Computed estimated Vickers hardness and volume per atom for a set of crystals of space group Cm that contain carbon

The table below collects the calculated estimated Vickers hardness and volume per atom of 9 crystals of space group Cm that contain carbon, obtained with PET-OMat-S in UPET 0.3.1.

```
crystal      estimated Vickers hardness (GPa)  volume per atom (Å³)
Si8Ge3C5                                12.87                 13.89
Si5Ge3SnC3                              10.39                 16.39
Si7Ge3C2                                 9.79                 17.28
Si6Ge3C                                  9.28                 19.13
Si7Ge8C                                  7.90                 20.38
Si8Ge2SnC                                7.76                 20.00
Si3Ge3Sn2C2                              7.70                 19.12
Si3GeSnC                                 5.76                 19.20
Ge4SnC                                   5.65                 21.56
```

Broadly, the volume per atom and the estimated Vickers hardness move in opposite directions, with some exceptions. One exception is Si7Ge8C: its volume per atom is larger than that of Si3Ge3Sn2C2 (20.38 Å³ against 19.12 Å³), yet its estimated Vickers hardness, 7.90 GPa, is higher than that of Si3Ge3Sn2C2, 7.70 GPa. At the top of the range in volume per atom stands Ge4SnC with 21.56 Å³, while Si8Ge3C5, with 13.89 Å³, sits at the bottom. Despite almost equal volumes per atom, 19.13 Å³ for Si6Ge3C and 19.20 Å³ for Si3GeSnC, the two differ clearly in estimated Vickers hardness: 9.28 GPa against 5.76 GPa. As with any calculations of this type, they do not establish that all of these crystals can be made, and some exist only on paper.